### Calculated mean nearest-neighbour distance and density of crystals of four elements

This page gathers mean nearest-neighbour distance and density for 8 crystals of four elements. None of these numbers are measured. They come from B1WC calculations run in VASP 6.6.1.

| crystal | structure | mean nearest-neighbour distance (Å) | density (g/cm³) |
|---|---|---|---|
| NaAl2AgSe4 | I-4 | 2.466 | 4.173 |
| Ba2TaAlO6 | Fm-3m | 2.129 | 7.772 |
| Ba2TaGaO6 | Fm-3m | 2.158 | 8.063 |
| ScAlGa2O6 | R3 | 1.914 | 5.241 |
| Sr6Si2SO | C2/m | 2.691 | 3.650 |
| Sn4TeSeS6 | R3m | 2.598 | 4.939 |
| ZnCdSn2O6 | R3 | 2.050 | 7.253 |
| MgAg2GeSe4 | I-4 | 2.452 | 5.208 |

Crystals with a higher density tend to have a smaller mean nearest-neighbour distance, though not in every case. The tendency does not hold for Ba2TaGaO6 and ScAlGa2O6. The density of Ba2TaGaO6 is 8.063 g/cm³ and that of ScAlGa2O6 is 5.241 g/cm³, but the mean nearest-neighbour distance of Ba2TaGaO6 (2.158 Å) is larger than that of ScAlGa2O6 (1.914 Å). The density of ScAlGa2O6 (5.241 g/cm³) is very close to that of MgAg2GeSe4 (5.208 g/cm³). Their mean nearest-neighbour distance, 1.914 Å and 2.452 Å, is clearly different. Crystals that contain selenium (3 of them) have a mean density of 4.773 g/cm³, whereas the other crystals average 6.396 g/cm³. Among these crystals, Ba2TaGaO6 has the highest density (8.063 g/cm³) and Sr6Si2SO the lowest (3.650 g/cm³).